### A table of sheets that contain sulfur with their layer spacing, electron affinity and effective hole mass

The table below lists the layer spacing, electron affinity and effective hole mass of 8 sheets that contain sulfur, as calculated with rev-vdW-DF2 in VASP 6.6.1.

```
crystal       form  layer spacing (Å)  electron affinity (eV)  hole mass (mₑ)
HfSeS     3 layers              6.047                   5.431           0.185
ZrS2      3 layers              5.822                   5.559           0.271
PbSnS2    2 layers              5.657                   3.032           0.334
Sn3Se2S4  2 layers              5.973                   5.508           0.366
WS2       5 layers              6.215                   4.283           0.693
W2TeS3    2 layers              6.269                   3.577           0.782
MoS2      5 layers              6.217                   4.574           0.804
Sb2S3     3 layers              9.174                   5.395           2.932
```

In most cases, the crystals whose layer spacing is larger are also those whose effective hole mass is larger. Consider, as a counterexample, HfSeS and PbSnS2. The layer spacing is 6.047 Å for HfSeS and 5.657 Å for PbSnS2, whereas the effective hole mass is 0.185 mₑ and 0.334 mₑ, so the effective hole mass of HfSeS is smaller despite its larger layer spacing. The layer spacing ranges from 5.657 Å for PbSnS2 to 9.174 Å for Sb2S3.